# Change in volume per atom, distance to the site's neighbours and substitution energy of point defects in crystals that contain silicon

The change in volume per atom, distance to the site's neighbours and substitution energy of 9 point defects in crystals that contain silicon are collected here. Each value is the result of a calculation with MACE-MPA-0 in MACE 0.3.16.

| crystal | crystal structure | defect | change in volume (%) | mean distance to neighbours (Å) | substitution energy (eV) |
|---|---|---|---|---|---|
| NiPtSi2 | Pmc2_1 | Co-doped, cell of 32 atoms | −0.281 | 2.5299 | −0.2 |
| W2MoSi5Ge | Cm | Al-doped, cell of 36 atoms | −0.062 | 2.6483 | −0.5 |
| Ni4Pd3SiGe4 | I4mm | Zn-doped, cell of 24 atoms | 0.801 | 2.6429 | 0.7 |
| Si3SnC4 | P-43m | Bi-doped, cell of 64 atoms | 0.807 | 2.1991 | 2.5 |
| ZnCu2SiS4 | Pmn2_1 | Ga-doped, cell of 32 atoms | 1.134 | 2.3007 | 0.0 |
| Si3N4 | P6_3/m | S-doped, cell of 42 atoms | 2.826 | 2.0832 | 3.2 |
| W2Mo3Si3 | Ibam | Bi-doped, cell of 32 atoms | 2.850 | 2.7124 | 4.4 |
| Ge2SiN4 | spinel | In-doped, cell of 28 atoms | 2.916 | 2.1653 | 1.7 |
| Si7Ge5N16 | P1 | Ce-doped, cell of 28 atoms | 4.029 | 2.1779 | −0.7 |

The change in volume per atom and the substitution energy show no clear relation in this table. The substitution energy is highest for Bi-doped W2Mo3Si3, at 4.4 eV, and lowest for Ce-doped Si7Ge5N16, at −0.7 eV. Taken as a group, the 4 crystals that contain germanium have a mean substitution energy of 0.3 eV. The remaining crystals have a mean of 2.0 eV.

Defect energies are for neutral defects, with atoms exchanged with the pure elements.